### Formation energy, elastic constant C12 and mean nearest-neighbour distance of crystals that contain palladium

Listed below are 7 crystals that contain palladium together with their formation energy, elastic constant C12 and mean nearest-neighbour distance. All values were calculated with MACE-MPA-0 using MACE.

| crystal | structure | formation energy (eV/atom) | C12 (GPa) | mean nearest-neighbour distance (Å) |
|---|---|---|---|---|
| CuAgPdSn | F-43m | -0.139 | 105.3 | 2.795 |
| Zr3Al3Cu2Pd | P-62m | -0.555 | 65.7 | 2.645 |
| In2Au3Pd3 | R-3m | -0.285 | 109.6 | 2.787 |
| CaPd4O8 | R-3m | -0.923 | 173.5 | 2.100 |
| Co3Ni4Pd8Pt | R3m | 0.063 | 133.8 | 2.588 |
| MnNi2Pd | I-4m2 | -0.085 | 145.2 | 2.612 |
| FePdB2 | I-4m2 | -0.077 | 161.9 | 1.997 |

Of all crystals in the table, Zr3Al3Cu2Pd has the lowest elastic constant C12 (65.7 GPa) and CaPd4O8 the highest (173.5 GPa). When the crystals are compared by elastic constant C12, those with the higher values are mostly found to have a smaller mean nearest-neighbour distance. An exception is found for CuAgPdSn and Zr3Al3Cu2Pd: the elastic constant C12 of CuAgPdSn is higher (105.3 GPa against 65.7 GPa), yet its mean nearest-neighbour distance is larger (2.795 Å against 2.645 Å).